Computed change in volume per atom and distance to the site's neighbours: point defects in crystals that contain nitrogen

For 12 point defects in crystals that contain nitrogen, change in volume per atom and distance to the site's neighbours were calculated with PBE in the unnamed plane-wave code and are tabulated below.

| crystal | crystal structure | defect | change in volume (%) | mean distance to neighbours (Å) |
|---|---|---|---|---|
| TaNb2N3 | Amm2 | 11.1% W | -0.28 | 2.204 |
| Hf3CN2 | C2/c | O-doped, cell of 36 atoms | 0.17 | 2.372 |
| HfNbCN | R3m | 7.69% Zr | 0.10 | 2.293 |
| Al2In3N5 | R3m | Sn-doped, cell of 40 atoms | 0.39 | 2.098 |
| YSc2N3 | Cmcm | O-doped, cell of 24 atoms | -0.46 | 2.359 |
| Sc4In3N7 | C2/m | 8.33% Pb | 1.08 | 2.429 |
| GaIn5N6 | Pmm2 | S-doped, cell of 24 atoms | 4.99 | 2.514 |
| Y2ScAlN4 | R3m | 25% Ti | -5.97 | 2.188 |
| WMoN2 | P6_3/mmc | Cl-doped, cell of 32 atoms | 3.09 | 2.364 |
| Zr3Hf3N4O6 | Cm | 11.1% V | -1.11 | 2.082 |
| Zr3Hf2N5 | R-3m | C-doped, cell of 30 atoms | 0.53 | 2.268 |
| HfN | rock salt | 3.7% S | 1.71 | 2.449 |

With 2.514 Å, S-doped GaIn5N6 tops the table in distance to the site's neighbours. At the bottom is Zr3Hf3N4O6 with 11.1% V, with 2.082 Å. Where the change in volume per atom is larger, the distance to the site's neighbours is usually larger too. An exception: Sn-doped Al2In3N5 has the larger change in volume per atom (0.39 % against -0.46 % for O-doped YSc2N3) but a smaller distance to the site's neighbours (2.098 Å against 2.359 Å).